Collected below are the minimum direct gaps of 17 crystals of space group Imm2, obtained from HSE06 calculations carried out with the unnamed plane-wave code. The crystal structures had been relaxed beforehand with PBE. Strictly speaking, the mean atomic mass is not an outcome of the calculations but a consequence of the composition given by the formula.

| crystal | minimum direct gap (eV) | mean atomic mass (u) |
|---|---|---|
| YScAl2O6 | 5.6 | 28.4 |
| Si3Ge3N8 | 3.3 | 29.6 |
| Sc3AlGaN5 | 2.2 | 30.2 |
| Zr3Si3N8 | 2.3 | 33.6 |
| LaYAl2O6 | 5.8 | 37.8 |
| LuYAl2O6 | 6.2 | 41.4 |
| YScInN3 | 2.7 | 48.5 |
| Hf3Si3N8 | 2.4 | 52.3 |
| LuGaO3 | 4.6 | 58.5 |
| Zr3Hf3N8 | 1.9 | 65.8 |
| Sc2GeTe2S2 | 1.7 | 68.8 |
| ScInTeS2 | 2.5 | 70.3 |
| Sc2GeTe3Se | 1.0 | 89.2 |
| PtSnSe2S2 | 1.4 | 89.3 |
| Hf3Pb3N8 | 0.6 | 90.7 |
| HfPtSe2S2 | 1.3 | 99.3 |
| ZnCd4Te5 | 1.5 | 115.3 |

No crystal in the table exceeds LuYAl2O6 in minimum direct gap (6.2 eV), and none falls below Hf3Pb3N8 (0.6 eV). Broadly speaking, minimum direct gap and mean atomic mass move in opposite directions: the crystals whose minimum direct gap is larger mostly show a lower mean atomic mass. The tendency is not without exceptions. Thus LuGaO3 has a larger minimum direct gap than Sc3AlGaN5 (4.6 eV against 2.2 eV), yet its mean atomic mass is higher: 58.5 u compared with 30.2 u. Averaged over the 4 crystals that contain oxygen, the minimum direct gap is 5.5 eV, whereas the others average 1.9 eV.